The table below lists the band gap and effective electron mass of 13 crystals of three elements, calculated with PBE+D3(BJ) in CP2K. The starting point for these calculations was a set of structures already relaxed with PBEsol. We should add that the mean atomic mass does not come from the calculations, since it is fixed by the chemical formula alone.

| crystal | structure | mean atomic mass (u) | band gap (eV) | electron mass (mₑ) |
|---|---|---|---|---|
| ZnCd7Te8 | P3m1 | 117.1 | 0.713 | 0.07 |
| ZnCd7Se8 | P3m1 | 92.8 | 0.651 | 0.07 |
| In7AsP6 | R3m | 76.0 | 0.332 | 0.04 |
| RbLiSe2 | P6_3/mmc | 62.6 | 0.907 | 0.63 |
| K4ICl3 | Pm-3m | 48.7 | 4.660 | 0.42 |
| NaLiSe2 | P6_3/mmc | 47.0 | 0.326 | 0.29 |
| AlGaS3 | Cm | 38.6 | 1.298 | 0.55 |
| SnSiO4 | P2 | 35.1 | 2.203 | 0.47 |
| MgZnO2 | Cm | 30.4 | 1.867 | 0.26 |
| GaB3P4 | P-43m | 28.3 | 0.463 | 0.24 |
| BPO4 | I-4 | 17.6 | 7.407 | 0.58 |
| Li4HCl3 | Pm-3m | 16.9 | 5.146 | 0.68 |
| AlB2N3 | I-4m2 | 15.1 | 3.196 | 0.44 |

Of the crystals in the table, Li4HCl3 has the largest effective electron mass, 0.68 mₑ, and In7AsP6 the smallest, 0.04 mₑ. The table suggests that the band gap generally follows the effective electron mass: crystals whose effective electron mass is larger mostly have a band gap that is larger too.

RbLiSe2 is one case that doesn't fit. Its effective electron mass of 0.63 mₑ is larger than the 0.42 mₑ of K4ICl3. Its band gap of 0.907 eV is smaller than the 4.660 eV of K4ICl3. Another case of this kind is NaLiSe2 set beside ZnCd7Te8: the effective electron mass of NaLiSe2 is larger (0.29 mₑ versus 0.07 mₑ), whereas its band gap is smaller, 0.326 eV against 0.713 eV for ZnCd7Te8. Among the crystals, 3 contain zinc. Their effective electron mass averages 0.13 mₑ, and that of the others averages 0.43 mₑ.